Each of the 8 crystals of space group P-6m2 in this table comes with its longitudinal speed of sound, lattice parameter a, transverse speed of sound and elastic constant C11, as calculated with PBEsol in SIESTA 5.4.2.

```
crystal    longitudinal speed of sound (km/s)   a (Å)  transverse speed of sound (km/s)  C11 (GPa)
Sr3Te2Se                                 3.81  4.4801                               2.1      63.74
Ba3SeS2                                  4.01  4.4667                               2.2      67.62
Mg2TeSe                                  4.38  4.0343                               2.3      86.48
Ga2CO                                    6.44  3.5055                               3.4     237.40
Sc2AlGaO6                                8.55  3.2670                               4.6     308.78
HfMoN2                                   7.00  2.9351                               4.1     547.23
HfNbN2                                   6.90  3.0269                               3.9     560.64
TiMoN2                                   9.27  2.8464                               5.5     608.63
```

Sorting by longitudinal speed of sound gives exactly the same order as sorting by transverse speed of sound, without a single exception. The 3 crystals that contain selenium have a mean transverse speed of sound of 2.2 km/s, compared with 4.3 km/s for the rest.